**Nitrogen-doped crystals that contain oxygen: calculated change in volume per atom, distance to the site's neighbours and substitution energy**

Below are 16 nitrogen-doped crystals that contain oxygen with their change in volume per atom, distance to the site's neighbours and substitution energy, as calculated using SevenNet with SevenNet-l3i5.

```
crystal,crystal structure,defect,change in volume (%),mean distance to neighbours (Å),substitution energy (eV)
MgAl2O4,R3m,"N-doped, cell of 28 atoms",0.943,2.018,6.10
MgO,R-3m,"N-doped, −2.4% biaxial strain in the (111) plane, cell of 32 atoms",0.668,2.105,5.66
Al2O3,R-3c,"N-doped, cell of 40 atoms",0.645,1.917,5.56
HfO2,P2_1/c,"N-doped, cell of 24 atoms",0.570,2.086,5.35
Ca2GeO4,P2_1/c,"N-doped, cell of 28 atoms",0.577,1.854,5.25
YScO3,R32,"N-doped, cell of 30 atoms",0.446,2.250,5.15
Sr2ZrHfO6,I4/m,"N-doped, cell of 40 atoms",0.586,2.094,5.03
Ba2LaTaO6,R-3,"N-doped, cell of 30 atoms",0.398,1.979,5.01
SiGeO4,C222_1,"N-doped, cell of 24 atoms",0.415,1.790,4.99
MgZnO2,P-6m2,"N-doped, cell of 32 atoms",0.199,2.056,4.87
SrTiO3,cubic perovskite,"N-doped, cell of 40 atoms",0.366,1.926,4.86
Na2Zn2O3,P4_32_12,"N-doped, cell of 28 atoms",0.518,1.913,4.39
LiAsO3,R-3,"N-doped, cell of 40 atoms",0.324,1.914,4.39
InGaZnO4,R3m,"N-doped, cell of 28 atoms",0.320,1.999,4.34
CdSnO3,R-3,"N-doped, cell of 40 atoms",0.421,2.153,4.31
ZnCuO2,P3m1,"N-doped, cell of 36 atoms",-0.549,1.968,3.67
```

Substitution energy and change in volume per atom tend to rise together here, with some exceptions. Compare N-doped MgZnO2 with N-doped CdSnO3. The substitution energy of N-doped MgZnO2 is higher (4.87 eV against 4.31 eV), yet its change in volume per atom (0.199 %) is smaller than that of N-doped CdSnO3 (0.421 %). The 4 crystals that contain zinc have a mean substitution energy of 4.32 eV. The others average 5.14 eV. The highest substitution energy in the table belongs to N-doped MgAl2O4 (6.10 eV), the lowest to N-doped ZnCuO2 (3.67 eV).